The 7 crystals that contain tellurium in this table are compared by elastic constant C13, mean nearest-neighbour distance, Debye temperature and bulk modulus. The calculations used PBEsol and were run in VASP 6.6.1.

```
crystal,structure,C13 (GPa),mean nearest-neighbour distance (Å),elastic Debye temperature (K),bulk modulus (GPa)
LiAlCd2Te4,I-42m,29.69,2.6873,171.49,34.61
GeSn2Te2Se,P3m1,30.22,2.9413,224.23,43.85
Ge4Te3S,R3m,33.02,2.6679,250.67,44.95
BeCd2Te2Se,I-4m2,42.47,2.5594,207.37,50.53
Hg3TeS2,I-4m2,46.79,2.6092,144.67,52.62
Zn2TeSe,R3m,33.63,2.4896,244.07,56.53
Zn3CdTeS3,P3m1,40.39,2.3876,268.24,63.55
```

In most of the table, where the mean nearest-neighbour distance is larger, the bulk modulus is lower. The tendency does not hold for GeSn2Te2Se and LiAlCd2Te4. The mean nearest-neighbour distance of GeSn2Te2Se, 2.9413 Å, is larger than that of LiAlCd2Te4, 2.6873 Å, but its bulk modulus, 43.85 GPa, is higher than the 34.61 GPa of LiAlCd2Te4. Of the crystals listed, GeSn2Te2Se has the largest mean nearest-neighbour distance, 2.9413 Å, and Zn3CdTeS3 has the smallest, 2.3876 Å.